# Films that contain tellurium: calculated band gap and ionisation energy

In this example we computed the band gap and ionisation energy of 9 films that contain tellurium. Every calculation used WC and was run in GPAW. We did not relax the structures in this step. They had already been relaxed with PBE.

```
crystal            crystal structure    film  band gap (eV)  ionisation energy (eV)
TeO2(001)                 P2_12_12_1  17.6 Å            2.9                     7.0
ZnTe(11-20)                 wurtzite   6.5 Å            2.0                     5.5
MgZn2CdTe4(010)                   Cm   9.0 Å            1.8                     5.4
Tl6TeO6(0001)                    R-3  11.2 Å            1.7                     4.3
CdTe(10-10)                 wurtzite   8.1 Å            1.3                     5.4
Pb2TeS(11-20)                   R-3m   8.9 Å            1.2                     4.8
GaAuTeS(11-20)                   R3m   8.5 Å            1.1                     5.3
GeSn2Te2Se(11-20)               P3m1   8.7 Å            0.8                     4.7
InTe(100)                     I4/mcm  12.9 Å            0.3                     5.0
```

The largest band gap in the table belonged to TeO2(001), with 2.9 eV, and the smallest to InTe(100), with 0.3 eV. As a rule, a higher ionisation energy went along with a larger band gap in this table. The rule was a tendency, and it had exceptions. The trend did not hold for every pair. GaAuTeS(11-20) had the higher ionisation energy (5.3 eV against 4.3 eV), yet its band gap (1.1 eV) was smaller than that of Tl6TeO6(0001) (1.7 eV).